The values in this table come from MACE-MPA-0 calculations in MACE 0.3.16 and cover the elastic constant C44, elastic constant C13, Young's modulus and longitudinal speed of sound of 9 crystals of space group P-6m2 that contain tin.

| crystal | C44 (GPa) | C13 (GPa) | Young's modulus (GPa) | longitudinal speed of sound (km/s) |
|---|---|---|---|---|
| Fe3Ni3Sn2 | 50.49 | 91.4 | 137.74 | 4.82 |
| Ni3Cu3Sn2 | 49.66 | 96.1 | 131.87 | 4.61 |
| InCu6Sn | 38.90 | 82.9 | 93.06 | 4.14 |
| Zr3Mn3Sn2 | 25.26 | 40.9 | 47.41 | 3.51 |
| Co4GeSn | 21.52 | 98.0 | 112.26 | 5.04 |
| InAg6Sn | 19.69 | 48.7 | 53.12 | 3.08 |
| Ag3Au3Sn2 | 14.68 | 67.8 | 33.67 | 2.72 |
| In3Pd8Sn | 13.23 | 64.4 | 68.13 | 3.80 |
| InAu6Sn | 7.33 | 89.6 | 27.21 | 2.66 |

Fe3Ni3Sn2 has the highest Young's modulus in the table, at 137.74 GPa, and InAu6Sn the lowest, at 27.21 GPa. Crystals with a higher Young's modulus mostly have a higher longitudinal speed of sound as well.

The tendency does not hold between Fe3Ni3Sn2 and Co4GeSn: the Young's modulus is 137.74 GPa for Fe3Ni3Sn2 and 112.26 GPa for Co4GeSn, but the longitudinal speed of sound is 4.82 km/s for Fe3Ni3Sn2 and 5.04 km/s for Co4GeSn, so Fe3Ni3Sn2 has the lower longitudinal speed of sound. With only one element exchanged down its group, the Young's modulus drops step by step: InCu6Sn 93.06 GPa, InAg6Sn 53.12 GPa, InAu6Sn 27.21 GPa.